For 16 crystals that contain nitrogen I have computed the bulk modulus, mean nearest-neighbour distance and density with SevenNet-0, using SevenNet. The results are collected in the table below.

| crystal | structure | bulk modulus (GPa) | mean nearest-neighbour distance (Å) | density (g/cm³) |
|---|---|---|---|---|
| YSc4AlInN7 | Cm | 192.45 | 2.1945 | 5.1 |
| Ti4TaN5 | Immm | 300.08 | 2.1221 | 7.4 |
| Ta2VN3 | P-6 | 270.45 | 2.0627 | 11.4 |
| ScAl3Ga2N6 | C2/m | 226.80 | 2.0343 | 5.2 |
| Mg2SiSnN4 | P2_1 | 140.65 | 1.9186 | 4.2 |
| HfNbN2 | P-6m2 | 288.12 | 2.2669 | 10.8 |
| GeSnN2 | P2_1/c | 33.72 | 1.9273 | 5.4 |
| Ti3Nb2Cr3N8 | Pm | 188.28 | 2.0581 | 6.3 |
| ZrTiInN | P-6m2 | 141.29 | 2.3902 | 6.9 |
| AlIn5As3N3 | Cm | 60.56 | 2.2341 | 5.8 |
| YInN2 | I4/mmm | 150.81 | 2.3739 | 6.9 |
| HfTa3Nb2N6 | Cm | 306.69 | 2.1836 | 12.4 |
| ZnIn4SiN6 | Cm | 132.35 | 1.9670 | 6.2 |
| Ti4WCN4 | Imm2 | 277.79 | 2.1220 | 7.5 |
| HfNb2CN2 | P3m1 | 312.34 | 2.2339 | 9.8 |
| Ta4NbVN6 | P-6 | 286.83 | 2.0775 | 11.6 |

Looking down the table, I see that the crystals with a higher density mostly show a higher bulk modulus too. A counterexample: Ta2VN3 (density 11.4 g/cm³, bulk modulus 270.45 GPa) and Ti4TaN5 (density 7.4 g/cm³, bulk modulus 300.08 GPa). The density of Ta2VN3 is higher, yet its bulk modulus is lower.

ZrTiInN and ScAl3Ga2N6 also run against the tendency: the density is 6.9 g/cm³ for ZrTiInN and 5.2 g/cm³ for ScAl3Ga2N6, yet the bulk modulus is 141.29 GPa for ZrTiInN and 226.80 GPa for ScAl3Ga2N6, so the bulk modulus of ZrTiInN is lower. The bulk modulus ranges from 33.72 GPa for GeSnN2 to 312.34 GPa for HfNb2CN2.